# Crystals of space group Pm: volume per atom and formation energy

For 15 crystals of space group Pm we calculated the volume per atom and formation energy with WC, using SIESTA 5.4.2, and collected the results in the table below.

```
crystal       volume per atom (Å³)  formation energy (eV/atom)
ZrHf2SiO8                   11.356                      -3.414
Hf2TiSiO8                   10.747                      -3.344
WSnO5                       13.540                      -1.877
MgZn2CdO4                   12.962                      -1.679
Mg2Zn3Cd3O8                 13.462                      -1.630
Zr5Hf3Si8                   17.195                      -0.977
ZrHfTi2Si3Ge                16.235                      -0.830
Ti2TaNbSi8                  14.438                      -0.531
AlGa2BP2N2                  13.628                      -0.484
TiCoNi2Si4                  12.642                      -0.449
ZnCd3Te2S2                  28.241                      -0.445
TaWTe3Se                    24.361                      -0.250
Sr6CaLa7                    40.286                       0.080
SiGeSn2                     28.112                       0.102
AlBSbAs                     21.029                       0.160
```

Across the table, a larger volume per atom tends to go with a higher formation energy. Compare Zr5Hf3Si8 with TiCoNi2Si4. Although Zr5Hf3Si8 has the larger volume per atom (17.195 Å³, against 12.642 Å³), its formation energy of -0.977 eV/atom is lower than the -0.449 eV/atom of TiCoNi2Si4. A further exception is ZnCd3Te2S2. Its volume per atom is larger than that of AlBSbAs (28.241 Å³ against 21.029 Å³), but its formation energy is lower (-0.445 eV/atom against 0.160 eV/atom). If you separate the 5 crystals that contain oxygen from the others, their mean volume per atom is 12.413 Å³, against 21.617 Å³ for the remainder.